For 8 films that contain phosphorus, the work function and net spin moment per atom were calculated with PBE. The calculations were run in VASP 6.6.1, and the results are collected in the table.

```
crystal         crystal structure                    film  work function (eV)  net moment per atom (μB)
GdPd2P2(100)               I4/mmm                   6.2 Å                4.04                      1.42
NbCrP(001)                   Pnma                   3.7 Å                4.12                      0.22
MnRuP2(010)                Pmc2_1                  18.3 Å                4.21                      0.14
Mn3Bi2P(10-10)                  –  11 Å, P at the surface                4.58                      1.79
CaFe2AsP(101)                   –  7 Å, As at the surface                4.59                      0.33
VP(10-10)               NiAs type                   8.1 Å                4.76                      0.21
MnPBr(100)                 Pca2_1                   5.8 Å                4.89                      0.95
MnP(001)                     Pnma                   5.8 Å                5.03                      1.04
```

No clear relation between net spin moment per atom and work function is seen in this table. Among the listed crystals, the net spin moment per atom is largest for Mn3Bi2P(10-10), at 1.79 μB, and smallest for MnRuP2(010), at 0.14 μB.